## The gap between filled and empty levels and maximum atomic spin moment of point defects in crystals that contain zinc

We calculate the gap between filled and empty levels and maximum atomic spin moment of 10 point defects in crystals that contain zinc with HSE06, using the unnamed code, and collect the values in the table below. A relaxation with r2SCAN provides the crystal structures used here.

| crystal | crystal structure | defect | gap between filled and empty levels (eV) | max. spin moment of an atom (μB) |
|---|---|---|---|---|
| ZnSnO3 | R3c | Al-doped, cell of 40 atoms | 0.000 | 0.132 |
| InGaZnO4 | R3m | Na-doped, cell of 49 atoms | 0.071 | 0.262 |
| Mg2Zn3O5 | Imm2 | Ag-doped, cell of 30 atoms | 1.220 | 0.376 |
| ZnO | R3m | Zn vacancy (site 1 of 4), cell of 31 atoms | 0.357 | 0.532 |
| Sr2ZnMoO6 | I4/m | Sr vacancy, cell of 29 atoms | 0.942 | 0.669 |
| ZnGeN2 | Pna2_1 | Cu-doped, cell of 32 atoms | 1.994 | 0.692 |
| Mg2ZnO3 | P-3m1 | Cu-doped, cell of 36 atoms | 3.260 | 0.759 |
| Zn3TeO6 | R3 | 8.33% Fe | 0.415 | 3.457 |
| ZnS | wurtzite | 12.5% Cr | 1.613 | 3.469 |
| ZnAg2I4 | Pmn2_1 | Fe-doped, cell of 28 atoms | 3.066 | 3.632 |

The maximum atomic spin moment is largest for Fe-doped ZnAg2I4, at 3.632 μB, and smallest for Al-doped ZnSnO3, at 0.132 μB. Where the gap between filled and empty levels is larger, the maximum atomic spin moment is mostly larger too. Ag-doped Mg2Zn3O5 and Zn3TeO6 with 8.33% Fe go against this tendency: Ag-doped Mg2Zn3O5 has the larger gap between filled and empty levels (1.220 eV against 0.415 eV), yet its maximum atomic spin moment is smaller (0.376 μB against 3.457 μB).